For 6 crystals of space group I-4m2, we calculated densities of states near the Fermi level with PBE as implemented in GPAW 26.7.0, and the results are collected below. The structures used here had already been relaxed with r2SCAN. The mean atomic mass simply comes from the formula and is not an output of the calculations.

```
crystal  mean atomic mass (u)  DOS within 0.2 eV of the Fermi level (states/eV per atom)
WMoN                    97.93                                                        0.6
NbSi2C3                 30.85                                                        0.4
AlSb                    74.37                                                        0.4
TaSi2C3                 45.53                                                        0.4
Ge5Pb                   95.06                                                        0.1
Ge5Sn                   80.31                                                        0.0
```

Sorting the table by density of states near the Fermi level does not bring the mean atomic mass into any clear order. Looking at the density of states near the Fermi level, WMoN sits at the top with 0.6 states/eV per atom, while Ge5Sn is at the bottom with 0.0 states/eV per atom.